**Results on band gap and ionisation energy for films with (001) faces that contain chlorine**

For 9 films with (001) faces that contain chlorine, the band gap and ionisation energy have been calculated with HSE06@PBE, using GPAW 26.7.0. The results are collected in the table below. All calculations start from structures that had previously been relaxed with PBE.

```
crystal       crystal structure                    film  band gap (eV)  ionisation energy (eV)
AgCl(001)             rock salt                  16.9 Å            2.5                     6.7
BiSeCl(001)                Pnma                   7.8 Å            2.5                     6.5
KClO4(001)                    –   7 Å, O at the surface            7.4                     8.8
KSeClO3(001)                  –  7 Å, Se at the surface            2.3                     6.4
Rb5H4Cl(001)             I4/mmm                   6.2 Å            3.7                     4.3
KSClO3(001)                   –   7 Å, S at the surface            3.6                     6.9
CsClO4(001)               F-43m                  16.2 Å            7.1                     8.4
Cd2P3Cl(001)               C2/c                  11.3 Å            0.4                     5.4
CsAgCl2(001)               Cmcm                  11.6 Å            4.2                     6.7
```

Crystals with a larger band gap tend to have a higher ionisation energy as well, although the relation is not strict. Rb5H4Cl(001) and AgCl(001) form an exception: the larger band gap belongs to Rb5H4Cl(001) (3.7 eV, compared with 2.5 eV), whereas its ionisation energy (4.3 eV) is lower than that of AgCl(001) (6.7 eV). The ionisation energy ranges from 4.3 eV for Rb5H4Cl(001) to 8.8 eV for KClO4(001).